**Crystals that contain magnesium, mean nearest-neighbour distance and minimum direct gap**

Below are mean nearest-neighbour distance and minimum direct gap of 6 crystals that contain magnesium, calculated with revPBE+D3(BJ) using VASP. The mean atomic mass needs no calculation, just the formula.

| crystal | mean atomic mass (u) | mean nearest-neighbour distance (Å) | minimum direct gap (eV) |
|---|---|---|---|
| SrMg2F6 (P-3m1) | 28 | 2.125 | 6.521 |
| MgZnO2 (R-3m) | 30 | 2.109 | 3.009 |
| MgZnO2 (Pmn2_1) | 30 | 1.975 | 1.778 |
| MgZnO2 (P3m1) | 30 | 1.978 | 1.858 |
| MgZn5O6 (P3m1) | 37 | 1.985 | 1.065 |
| MgSnO2 (P2_1/m) | 44 | 2.041 | 2.204 |

The mean nearest-neighbour distance and the minimum direct gap tend to move together: larger mean nearest-neighbour distance, larger minimum direct gap. MgZn5O6 and MgZnO2 (Pmn2_1) go against this: MgZn5O6 has the larger mean nearest-neighbour distance (1.985 Å vs 1.975 Å), yet its minimum direct gap is smaller (1.065 eV vs 1.778 eV).